### Computed volume per atom and density of crystals of space group P4/nmm that contain phosphorus

The table lists the volume per atom and density of 6 crystals of space group P4/nmm that contain phosphorus, calculated with r2SCAN in the unnamed code. The mean atomic mass was not a result of the calculations but followed from the chemical formula.

\begin{tabular}{lrrr}
\hline
crystal & volume per atom (Å³) & density (g/cm³) & mean atomic mass (u) \\
\hline
Cd2P & 21.9 & 6.48 & 85.3 \\
BaZnPF & 20.4 & 5.15 & 63.2 \\
NbP & 16.3 & 6.29 & 61.9 \\
SbP2 & 20.8 & 4.88 & 61.2 \\
BaMgPF & 22.2 & 3.96 & 52.9 \\
KZnPF & 22.1 & 2.90 & 38.6 \\
\hline
\end{tabular}

The mean atomic mass tended to rise with the density. The tendency did not hold for NbP compared with BaZnPF: with a higher density (6.29 g/cm³ against 5.15 g/cm³), NbP had a lower mean atomic mass, 61.9 u against 63.2 u.

Despite heavier atoms, BaZnPF was less dense than NbP. This was explained by the larger volume per atom of BaZnPF, 20.4 Å³ compared with 16.3 Å³, as density is mean atomic mass over volume per atom. The highest density in the table was found for Cd2P, at 6.48 g/cm³, and the lowest for KZnPF, at 2.90 g/cm³. The mean density was 4.00 g/cm³ among the 3 crystals that contain fluorine and 5.88 g/cm³ among the others.